**Computed elastic constant C44, bulk modulus and volume per atom of crystals of two elements**

All values in this table were calculated with r2SCAN, using VASP. It covers the elastic constant C44, bulk modulus and volume per atom of 16 crystals of two elements.

| crystal | C44 (GPa) | bulk modulus (GPa) | volume per atom (Å³) |
|---|---|---|---|
| BaSe (rock salt) | 16.6 | 38.37 | 37.132 |
| BaCl2 (fluorite) | 10.6 | 32.39 | 33.407 |
| HgSe (P3_221) | 15.3 | 16.16 | 27.844 |
| RbH (rock salt) | 7.1 | 11.92 | 27.119 |
| CaHg (CsCl type) | 30.8 | 42.16 | 26.623 |
| BaSi2 (P4_132) | 47.9 | 57.19 | 25.472 |
| Si3Pb (P-4m2) | 54.2 | 69.68 | 24.551 |
| TiS2 (Fd-3m) | 41.9 | 53.66 | 19.670 |
| Li3Bi (Fm-3m) | 43.3 | 29.62 | 18.974 |
| TiGa (P4/mmm) | 116.8 | 127.77 | 15.496 |
| TiAl3 (Cu3Au type) | 87.7 | 115.90 | 15.455 |
| CdF2 (fluorite) | 25.1 | 114.66 | 13.148 |
| AlNi (R-3m) | 70.5 | 160.19 | 12.195 |
| FeNi3 (Cu3Au type) | 142.3 | 211.26 | 10.840 |
| FeSi (P2_13) | 179.0 | 244.98 | 10.685 |
| AlN (wurtzite) | 124.0 | 212.13 | 10.385 |

FeSi came out with the highest bulk modulus, 244.98 GPa. At the other end, RbH gave 11.92 GPa. Crystals with a higher bulk modulus generally had a higher elastic constant C44 as well. Against the tendency, CdF2 shows a higher bulk modulus than Li3Bi (114.66 GPa vs. 29.62 GPa), while its elastic constant C44 is lower (25.1 GPa vs. 43.3 GPa). Averaged over the 3 crystals that contain aluminium, the bulk modulus was 162.74 GPa. For the rest it was 80.76 GPa.